## Density of states near the Fermi level and density of crystals that contain arsenic

For 9 crystals that contain arsenic, the density of states near the Fermi level and density were calculated with r2SCAN, using GPAW 26.7.0, and the results are collected in the following table.

```
crystal,DOS within 0.2 eV of the Fermi level (states/eV per atom),density (g/cm³)
WAs (wurtzite),0.9,12.253
V2AsC (P6_3/mmc),0.6,6.609
Ta3As5 (Pmmm),0.5,11.161
LiPd2As (Heusler),0.5,8.595
NbMoAs4 (Cm),0.5,7.677
NbAs2 (I4/mmm),0.5,8.033
BaCaPd4As4 (I4/mmm),0.3,7.220
YMg2AsC (P4mm),0.1,3.978
In2BSb2As (I-4m2),0.1,5.800
```

The highest density is found for WAs and the lowest for YMg2AsC. In general, a higher density goes together with a higher density of states near the Fermi level. An exception is Ta3As5. Its density of 11.161 g/cm³ exceeds the 6.609 g/cm³ of V2AsC, but its density of states near the Fermi level, 0.5 states/eV per atom, is lower than that of V2AsC, 0.6 states/eV per atom.